Table of change in volume per atom and distance to the site's neighbours for point defects in crystals that contain lanthanum

Listed below are 13 point defects in crystals that contain lanthanum. Their change in volume per atom and distance to the site's neighbours were calculated in UPET with PET-OMat-S.

| crystal | crystal structure | defect | change in volume (%) | mean distance to neighbours (Å) |
|---|---|---|---|---|
| LaMg2Al3 | P6/mmm | Zn-doped, cell of 36 atoms | -0.98 | 2.762 |
| La2Sb | I4/mmm | 10% Ge, +1.6% biaxial strain in the (001) plane | -0.53 | 3.299 |
| La2Pd3IrGe4 | P4mm | 12.5% Zn | -0.24 | 2.566 |
| LaBiO3 | R3c | Ge-doped, cell of 30 atoms | 0.02 | 2.380 |
| LaCo2P2 | I4/mmm | 10% Ni | 0.23 | 2.246 |
| LaIn3 | Cu3Au type | 16.7% Sb | 0.27 | 3.395 |
| LaPt5 | P6/mmm | 16.7% Ba | 0.74 | 3.433 |
| LaB6 | Pm-3m | Ba-doped, cell of 56 atoms | 1.01 | 3.079 |
| RbLaS2 | R-3m | As-doped, cell of 28 atoms | 1.23 | 3.037 |
| LaVO4 | P2_1/c | Ta-doped, cell of 24 atoms | 1.64 | 1.879 |
| LaCeRu4 | F-43m | Ba-doped, cell of 24 atoms | 2.18 | 3.309 |
| Ba2LaRuO6 | P-1 | Se-doped, cell of 40 atoms | 3.72 | 2.399 |
| La2ScAlO6 | R-3 | Cd-doped, cell of 40 atoms | 4.31 | 2.213 |

Of all entries, LaPt5 with 16.7% Ba has the largest distance to the site's neighbours and Ta-doped LaVO4 the smallest distance to the site's neighbours, with 3.433 Å and 1.879 Å. No clear link between distance to the site's neighbours and change in volume per atom appears here. Ge-doped LaBiO3 and Se-doped Ba2LaRuO6 have nearly the same distance to the site's neighbours (2.380 Å, 2.399 Å) but clearly different change in volume per atom (0.02 %, 3.72 %). The 4 crystals that contain oxygen have a mean distance to the site's neighbours of 2.218 Å, the others 3.014 Å.